The following 8 crystals of two elements are listed with their Poisson's ratio, bulk modulus and mean nearest-neighbour distance, as calculated with revPBE+D3 in the program SIESTA.

```
crystal           Poisson's ratio  bulk modulus (GPa)  mean nearest-neighbour distance (Å)
Na3P (I4/mmm)                0.26                20.9                                3.005
MgI2 (R-3m)                  0.25                23.4                                2.950
CaCl2 (fluorite)             0.35                41.0                                2.925
MgBr2 (R-3m)                 0.25                27.7                                2.704
MgCl2 (R-3m)                 0.24                24.6                                2.537
HgF2 (fluorite)              0.40               119.1                                2.407
MgF2 (Pbcn)                  0.29                88.1                                2.001
ZnF2 (Pbcn)                  0.39               100.8                                2.001
```

The highest Poisson's ratio in the table belongs to HgF2 (0.40), the lowest to MgCl2 (0.24). The Poisson's ratio generally follows the bulk modulus. A higher bulk modulus usually comes with a higher Poisson's ratio, though not in every case. MgCl2 and Na3P go against this tendency. The bulk modulus of MgCl2 is higher (24.6 GPa against 20.9 GPa), while its Poisson's ratio is lower: 0.24 against 0.26.